The following table presents the minimum optical phonon frequency, elastic constant C11 and effective electron mass of 9 crystals of two elements, as calculated with r2SCAN+D3(BJ) using GPAW 26.7.0. Of the quantities listed, the mean atomic mass alone is taken from the formula and not from the calculations.

```
crystal               min. optical phonon at Γ (cm⁻¹)  mean atomic mass (u)  C11 (GPa)  electron mass (mₑ)
HgI (I4/mmm)                                       30                 163.7       16.4               0.211
SnSe2 (CdI2 type)                                 123                  92.2      112.2               0.326
Li2Te (antifluorite)                              266                  47.2       50.6               0.348
HgBr (I4/mmm)                                      36                 140.2       20.7               0.357
Li2Se (antifluorite)                              296                  31.0       72.1               0.369
Li2S (antifluorite)                               346                  15.3       89.3               0.394
HgCl (I4/mmm)                                      39                 118.0       23.7               0.615
ZrS2 (CdI2 type)                                  163                  51.8      144.8               0.669
PI3 (P6_3)                                         30                 102.9       17.0               1.407
```

Among the crystals in the table, ZrS2 has the highest elastic constant C11, at 144.8 GPa, and HgI has the lowest elastic constant C11, at 16.4 GPa. Crystals with a higher elastic constant C11 generally have a higher minimum optical phonon frequency as well, although the relation is not strict. One deviation concerns SnSe2 and Li2Te. The elastic constant C11 is higher for SnSe2, at 112.2 GPa against 50.6 GPa, but the minimum optical phonon frequency of SnSe2, 123 cm⁻¹, is lower than that of Li2Te, 266 cm⁻¹. For the crystals Li2S 89.3 GPa, Li2Se 72.1 GPa, Li2Te 50.6 GPa, related by substitution of one element down a group of the periodic table, each step brings a decrease in the elastic constant C11. A comparison of averages gives a mean elastic constant C11 of 20.3 GPa for the 3 crystals that contain mercury, against 81.0 GPa for all other entries.